For 16 point defects in crystals that contain copper, the outward shift of the neighbours, density of states near the Fermi level, maximum shift of a host atom and defect formation energy were calculated with PBE, using the unnamed code. The results are given in the following table.

```
crystal     crystal structure                                                                             defect  mean outward shift of neighbours (Å)  DOS within 0.4 eV of the Fermi level (states/eV per atom)  max. shift of a host atom (Å)  defect formation energy (eV)
Fe2Ni2CuAu                 Pm                                                       Au vacancy, cell of 35 atoms                                  −0.1                                                        0.9                           0.13                         0.831
AlCu                   P4/mmm                                                       Cu vacancy, cell of 31 atoms                                   0.0                                                        0.3                           0.17                        −0.117
Al2Cu            antifluorite                                                       Cu vacancy, cell of 47 atoms                                   0.0                                                        0.3                           0.05                         1.515
NiCu5Sn2                 Pmm2                                         Cu vacancy (site 2 of 3), cell of 31 atoms                                   0.0                                                        0.4                           0.12                         0.461
SrCu4As2                 R-3m                                                       Sr vacancy, cell of 27 atoms                                   0.0                                                        0.2                           0.10                         2.586
Al4CuIr                  R-3m                                                       Cu vacancy, cell of 23 atoms                                   0.0                                                        0.4                           0.03                         1.338
Sr2CuO3                  Immm                                         O vacancy (next to 2 Cu), cell of 29 atoms                                  −0.1                                                        0.1                           0.16                         2.396
Li4CuAgBi2                R3m                                                Li-on-Ag antisite, cell of 32 atoms                                   0.0                                                        0.1                           0.12                        −0.675
LaCu2Ge2               I4/mmm                                                La-on-Cu antisite, cell of 25 atoms                                   0.3                                                        0.3                           0.31                         2.429
BaCuRuAs2               I-4m2                                                       Ru vacancy, cell of 24 atoms                                   0.0                                                        0.7                           0.07                         0.287
Y3ScCu4                 Im-3m                                                 Y-on-Cu antisite, cell of 32 atoms                                   0.2                                                        0.9                           0.18                         2.134
TiCuW                    P3m1                                                 W-on-Ti antisite, cell of 27 atoms                                   0.0                                                        1.0                           0.05                        −0.053
Al3NiCu2                 P2/m                                                       Ni vacancy, cell of 23 atoms                                   0.0                                                        0.2                           0.06                         1.295
Al4Cu3                   C2/m                        Al-on-Cu antisite (next to 7 Al and 5 Cu), cell of 35 atoms                                   0.0                                                        0.3                           0.17                         0.206
ZrCuSi2                P4/nmm  Si vacancy (4-fold site), −1% biaxial strain in the (001) plane, cell of 31 atoms                                  −0.1                                                        0.4                           0.08                         2.136
Cu5AuSn2                 Amm2                                                       Au vacancy, cell of 31 atoms                                  −0.1                                                        0.3                           0.26                         0.397
```

Among these crystals the defect formation energy is highest for the Sr vacancy in SrCu4As2 (2.586 eV) and lowest for the Li-on-Ag antisite in Li4CuAgBi2 (−0.675 eV). The defect formation energy does not follow the density of states near the Fermi level in any evident way here. Energies are stated for neutral defects, where atoms are exchanged with the pure elements.